# Table of density of states near the Fermi level, change in volume per atom and distance to the site's neighbours, point defects in crystals that contain carbon

The following table contains the density of states near the Fermi level, change in volume per atom and distance to the site's neighbours of 14 point defects in crystals that contain carbon. All values are calculated, using PBE in GPAW.

\begin{tabular}{lrrrrr}
\hline
crystal & crystal structure & defect & DOS within 0.4 eV of the Fermi level (states/eV per atom) & change in volume (\%) & mean distance to neighbours (Å) \\
\hline
Ti2C & Fd-3m & 25\% B & 0.621 & 2.11 & 2.1648 \\
TaVC2 & R-3m & 25\% Hf & 0.436 & 1.35 & 2.2432 \\
NbWCN & P3m1 & 16.7\% Ti & 0.423 & -0.57 & 2.2364 \\
Nb2AlC & P6\_3/mmc & 25\% Ga & 0.391 & 0.03 & 2.9827 \\
Ti2GaC & P6\_3/mmc & 12.5\% Pb & 0.370 & 1.58 & 3.0077 \\
Hf5Al2C3 & R-3m & Cd-doped, cell of 30 atoms & 0.338 & 0.90 & 3.1851 \\
ZrNbC2 & R-3m & 14.3\% Sc & 0.303 & -0.36 & 2.3233 \\
SnGeSiC & R3m & Bi-doped, cell of 32 atoms & 0.207 & 3.69 & 2.6250 \\
Si3Ge5C2 & Cm & 20\% Sb & 0.197 & 4.76 & 2.6561 \\
Ge3C2 & Cm & 12.5\% B & 0.183 & 0.87 & 1.8577 \\
Si6GeSn2C7 & P3m1 & 16.7\% V & 0.178 & -1.39 & 1.9950 \\
WC & WC type & 25\% Mo & 0.174 & -0.30 & 2.2061 \\
Si4Ge3C & Amm2 & Bi-doped, cell of 32 atoms & 0.144 & 2.67 & 2.7217 \\
Si2GeC & P-4m2 & 25\% Ga & 0.136 & 1.91 & 2.1867 \\
\hline
\end{tabular}

For these crystals, knowing the distance to the site's neighbours gives little indication of the density of states near the Fermi level. Taking the 6 crystals that contain germanium as a group gives a mean density of states near the Fermi level of 0.174 states/eV per atom, compared with 0.382 states/eV per atom for the rest of the table. For TaVC2 with 25% Hf and WC with 25% Mo the distance to the site's neighbours is 2.2432 Å and 2.2061 Å, nearly equal, whereas the density of states near the Fermi level is clearly different, 0.436 states/eV per atom and 0.174 states/eV per atom.